**Crystals of space group P-1: calculated band gap and lattice parameter a**

For 8 crystals of space group P-1, we calculated the band gap and lattice parameter a using optB88-vdW as implemented in SIESTA, and the results are collected here.

| crystal | band gap (eV) | a (Å) |
|---|---|---|
| HfTaW2O8 | 0.000 | 4.947 |
| HfTa2WO8 | 0.000 | 4.895 |
| ZrHf2TiO8 | 2.431 | 4.814 |
| ZrHfTi2O8 | 2.100 | 4.771 |
| AuO2F6 | 0.000 | 4.750 |
| ZrTiSiSnO8 | 1.622 | 4.672 |
| H3C4S2NO | 0.864 | 4.567 |
| H3Se2C4NO | 0.544 | 4.560 |

Here the lattice parameter a and the band gap appear largely unrelated. The 3 crystals that contain zirconium have a mean band gap of 2.051 eV, compared with 0.282 eV for the rest.